## Computed effective electron mass, minimum direct gap, mean nearest-neighbour distance and effective hole mass of crystals of space group Pm

Computed values of the effective electron mass, minimum direct gap, mean nearest-neighbour distance and effective hole mass are given for 8 crystals of space group Pm. We used PBEsol within VASP.

| crystal | electron mass (mₑ) | minimum direct gap (eV) | mean nearest-neighbour distance (Å) | hole mass (mₑ) |
|---|---|---|---|---|
| Zn5HgTe6 | 0.06 | 0.7 | 2.638 | 0.15 |
| MgZn3Te4 | 0.10 | 1.3 | 2.646 | 0.26 |
| Mg7HgTe8 | 0.15 | 1.3 | 2.789 | 0.37 |
| Mg3Zn5Se4S4 | 0.16 | 1.8 | 2.385 | 0.39 |
| Al2BAsN4 | 1.10 | 2.4 | 1.755 | 1.14 |
| La2Sc2N3F3 | 0.92 | 2.0 | 2.196 | 1.43 |
| Hf2SiSnO8 | 0.43 | 2.7 | 1.946 | 1.85 |
| TaNbAs2O8 | 1.48 | 1.9 | 1.905 | 2.02 |

Among these crystals, the mean nearest-neighbour distance is largest for Mg7HgTe8 (2.789 Å). It is smallest for Al2BAsN4 (1.755 Å). A larger effective electron mass usually goes with a smaller mean nearest-neighbour distance in this set. The trend does not hold for Mg7HgTe8 and Zn5HgTe6. Mg7HgTe8 has an effective electron mass of 0.15 mₑ, which is larger than the 0.06 mₑ of Zn5HgTe6. Its mean nearest-neighbour distance of 2.789 Å is still larger than the 2.638 Å of Zn5HgTe6.